### Minimum direct gap and electron affinity of films that contain tin

For 7 films that contain tin, minimum direct gap and electron affinity were calculated with vdW-DF-cx, using SIESTA 5.4.2. The results are collected below. Structure relaxation had been done beforehand with PBEsol.

```
crystal,crystal structure,film,minimum direct gap (eV),electron affinity (eV)
SnPbSeS(11-20),R3m,4.2 Å,1.48,3.28
SnC(11-20),wurtzite,"3.5 Å, H-capped",4.23,1.60
SnPb4Se5(100),I4/mmm,4.3 Å,1.43,3.28
RbSn3(0001),P6_3/mmc,10.7 Å,0.39,3.05
CdSnO3(0001),R-3,15.0 Å,1.48,4.87
Cs2SnCl6(110),Fm-3m,11.0 Å,2.60,4.44
Cs2SnBr6(111),Fm-3m,18.7 Å,1.40,4.61
```

Compared crystal by crystal, electron affinity and minimum direct gap follow no recognizable pattern. The minimum direct gap ranges from 0.39 eV for RbSn3(0001) to 4.23 eV for SnC(11-20).